**Computed effective electron mass and band gap for crystals of space group Cm**

The table reports effective electron mass and band gap for 7 crystals of space group Cm. These values were not measured but calculated, with PBE in CP2K 2026.2. The column of mean atomic masses is given by the formula of each crystal rather than by the calculations.

<table>
<tr><th>crystal</th><th>electron mass (mₑ)</th><th>mean atomic mass (u)</th><th>band gap (eV)</th></tr>
<tr><td>ScNb2AlO8</td><td>1.166</td><td>32.1</td><td>3.2</td></tr>
<tr><td>Y2Al3BN6</td><td>0.473</td><td>29.5</td><td>2.2</td></tr>
<tr><td>Y2GeSnO7</td><td>0.459</td><td>43.7</td><td>3.3</td></tr>
<tr><td>ScInN2</td><td>0.255</td><td>46.9</td><td>1.5</td></tr>
<tr><td>Al4GaInN6</td><td>0.242</td><td>31.4</td><td>2.1</td></tr>
<tr><td>YScGa2N4</td><td>0.182</td><td>41.2</td><td>1.3</td></tr>
<tr><td>Al2Ga3InP6</td><td>0.125</td><td>47.0</td><td>1.4</td></tr>
</table>

Values of the band gap range from 1.3 eV for YScGa2N4 to 3.3 eV for Y2GeSnO7. A broad positive relation between effective electron mass and band gap is seen: the crystals with a larger effective electron mass mostly show a larger band gap. An exception to this tendency is provided by ScNb2AlO8 and Y2GeSnO7: ScNb2AlO8 has the larger effective electron mass of the two (1.166 mₑ against 0.459 mₑ), yet its band gap (3.2 eV) is smaller than that of Y2GeSnO7 (3.3 eV). The 3 crystals that contain gallium have a mean band gap of 1.6 eV, compared with 2.5 eV for the remaining crystals.

Band gaps calculated with PBE are usually smaller than measured ones.